Calculations with rev-vdW-DF2 in VASP 6.6.1 provided the distance to the site's neighbours and gap between filled and empty levels of the 7 tellurium-doped crystals in the table.

| crystal | crystal structure | defect | mean distance to neighbours (Å) | gap between filled and empty levels (eV) |
|---|---|---|---|---|
| GeSb2Se4 | – | Te-doped, sheet, cell of 28 atoms | 2.9770 | 0.063 |
| InSe | P6_3/mmc | Te-doped, cell of 32 atoms | 3.0277 | 0.123 |
| PtS2 | CdI2 type | Te-doped, cell of 27 atoms | 2.6246 | 0.134 |
| Hf2Se3S | Pm | Te-doped, cell of 24 atoms | 2.8797 | 0.281 |
| GeSnSe2 | Pmn2_1 | Te-doped, cell of 32 atoms | 2.9671 | 0.423 |
| W3MoSe8 | P-6m2 | Te-doped, cell of 36 atoms | 2.7205 | 0.789 |
| Ga3InS4 | P3m1 | Te-doped, cell of 32 atoms | 2.6243 | 0.978 |

Of the crystals in the table, Te-doped InSe has the largest distance to the site's neighbours (3.0277 Å) and Te-doped Ga3InS4 the smallest distance to the site's neighbours (2.6243 Å). For most pairs of crystals in the table, the one with the larger distance to the site's neighbours has the smaller gap between filled and empty levels. An exception is Te-doped GeSnSe2: its distance to the site's neighbours is larger than that of Te-doped PtS2 (2.9671 Å against 2.6246 Å), yet its gap between filled and empty levels is larger (0.423 eV against 0.134 eV). Although the distance to the site's neighbours of Te-doped PtS2 (2.6246 Å) is close to that of Te-doped Ga3InS4 (2.6243 Å), their gap between filled and empty levels differs markedly: 0.134 eV against 0.978 eV. The 3 crystals that contain sulfur have a mean distance to the site's neighbours of 2.7095 Å, compared with 2.9231 Å for the others.